Using the unnamed code at the r2SCAN level, we have calculated the electron affinity, band gap and surface energy of 8 films with (001) faces that contain oxygen, and the table below sets them side by side.

```
crystal,crystal structure,film,electron affinity (eV),band gap (eV),surface energy (J/m²)
CO2(001),P4_12_12,7.1 Å,3.310,6.15,-0.511
MoPbO4(001),I4_1/a,12.0 Å,4.352,2.95,0.323
WPbO4(001),I4_1/a,9.0 Å,3.761,3.56,0.381
LaBiO4(001),C2/c,10.3 Å,4.807,1.13,1.043
ZrSiO4(001),I4_1/a,13.1 Å,3.167,4.56,1.147
Zr3HfO8(001),Immm,10.4 Å,4.002,3.11,1.251
Mg3Zn2O5(001),Immm,22.7 Å,4.089,1.84,1.849
HfO2(001),rutile,4.8 Å,1.870,3.07,2.515
```

In the table, LaBiO4(001) has the largest electron affinity and HfO2(001) the smallest, with values of 4.807 eV and 1.870 eV respectively. The table suggests that the band gap generally runs against the electron affinity: crystals whose electron affinity is larger mostly have a band gap that is smaller. Looking closely, CO2(001) and HfO2(001) do not fit the pattern. The electron affinity is 3.310 eV for CO2(001) and 1.870 eV for HfO2(001), while the band gap is 6.15 eV for CO2(001) and 3.07 eV for HfO2(001), so the band gap of CO2(001) is larger.